The numbers below are calculated, not measured. They give maximum shift of a host atom and maximum gap near the Fermi level for 7 point defects in crystals that contain phosphorus, from PBE runs in Quantum ESPRESSO.

| crystal | crystal structure | defect | max. shift of a host atom (Å) | max. gap near the Fermi level (eV) |
|---|---|---|---|---|
| GaIn5P6 | P3m1 | Ga interstitial, cell of 37 atoms | 0.10 | 0.279 |
| B4P3N | Pmm2 | Li interstitial, cell of 33 atoms | 0.11 | 0.752 |
| GaInAsP | R3m | In-on-As antisite, −0.75% biaxial strain in the (0001) plane, cell of 28 atoms | 0.14 | 0.359 |
| LiPN2 | I-42d | N-on-P antisite, cell of 32 atoms | 0.15 | 3.763 |
| Al2Ga3P5 | R3m | Ga vacancy (site 1 of 3), cell of 29 atoms | 0.17 | 1.137 |
| Si5P6O25 | R-3 | O vacancy (site 3 of 5), cell of 35 atoms | 0.38 | 5.613 |
| Al2AsP | Cm | P vacancy (site 1 of 3), cell of 35 atoms | 0.44 | 0.979 |

There is a rough trend. A larger maximum shift of a host atom mostly comes with a larger maximum gap near the Fermi level. The N-on-P antisite in LiPN2 and the P vacancy in Al2AsP are a counterexample. With 0.44 Å against 0.15 Å, the P vacancy in Al2AsP has the larger maximum shift of a host atom. But its maximum gap near the Fermi level is smaller: 0.979 eV, against 3.763 eV for the N-on-P antisite in LiPN2. Of all these crystals, the O vacancy in Si5P6O25 has the largest maximum gap near the Fermi level and the Ga interstitial in GaIn5P6 the smallest. The values are 5.613 eV and 0.279 eV. Of these crystals, 3 contain gallium. Their mean maximum gap near the Fermi level is 0.592 eV, against 2.777 eV for the rest.